Calculated maximum gap near the Fermi level, distance to the site's neighbours and substitution energy across nitrogen-doped crystals

Below are 13 nitrogen-doped crystals. For each one the table gives the maximum gap near the Fermi level, distance to the site's neighbours and substitution energy, as calculated with r2SCAN in VASP.

```
crystal     crystal structure                     defect  max. gap near the Fermi level (eV)  mean distance to neighbours (Å)  substitution energy (eV)
LaP3O9                 C222_1  N-doped, cell of 26 atoms                                3.59                           1.6034                      5.23
KS                      P-62m  N-doped, cell of 36 atoms                                1.02                           1.6782                      3.56
SiGe3O8                  Cmmm  N-doped, cell of 24 atoms                                1.80                           1.8843                      4.29
AlInO3               P6_3/mmc  N-doped, cell of 30 atoms                                2.46                           1.9072                      5.60
GeO2                     Pbcn  N-doped, cell of 24 atoms                                2.24                           1.9189                      4.21
ZnGaPS                    R3m  N-doped, cell of 28 atoms                                2.12                           1.9667                      2.73
Si4SnC5                    Cm  N-doped, cell of 30 atoms                                1.18                           1.9907                     −0.11
BiSbO4                   Cmmm  N-doped, cell of 24 atoms                                0.82                           2.0121                      4.42
MgZnO2                     Pm  N-doped, cell of 32 atoms                                1.16                           2.0275                      5.65
Ba2SrSn3O9              P-3m1  N-doped, cell of 30 atoms                                0.74                           2.0972                      5.07
LiGaO2                   R-3m  N-doped, cell of 28 atoms                                2.86                           2.1218                      5.29
MnO                      R-3m  N-doped, cell of 28 atoms                                1.67                           2.1272                      3.49
RuS2                     Pa-3  N-doped, cell of 24 atoms                                0.92                           2.1821                      3.26
```

The table spans substitution energy values from −0.11 eV for N-doped Si4SnC5 up to 5.65 eV for N-doped MgZnO2. No clear pattern connects substitution energy with maximum gap near the Fermi level across the table. Of the crystals listed, 9 contain oxygen. Their mean substitution energy is 4.81 eV, while the others have a mean of 2.36 eV.

Defects are treated as neutral, with energies taken relative to the pure elements as the source and sink of atoms.